### The band gap, elastic constant C12, shear modulus and elastic constant C44 of crystals that contain nitrogen

Each of the 6 crystals that contain nitrogen in the table has its band gap, elastic constant C12, shear modulus and elastic constant C44 from a calculation with optB88-vdW, run in VASP.

| crystal | structure | band gap (eV) | C12 (GPa) | shear modulus (GPa) | C44 (GPa) |
|---|---|---|---|---|---|
| InN | rock salt | 0.00 | 112.0 | 98 | 118 |
| GaN | P-6m2 | 1.23 | 209.5 | 43 | 15 |
| YN | rock salt | 0.26 | 81.8 | 125 | 125 |
| TiN | rock salt | 0.00 | 126.2 | 190 | 165 |
| AlN | P-6m2 | 1.96 | 262.0 | 50 | 31 |
| ScN | rock salt | 0.00 | 105.0 | 162 | 167 |

The band gap and the shear modulus tend to move in opposite directions: a larger band gap usually comes with a lower shear modulus. The tendency does not hold for YN and InN. The band gap of YN is larger (0.26 eV against 0.00 eV), but its shear modulus is higher (125 GPa against 98 GPa).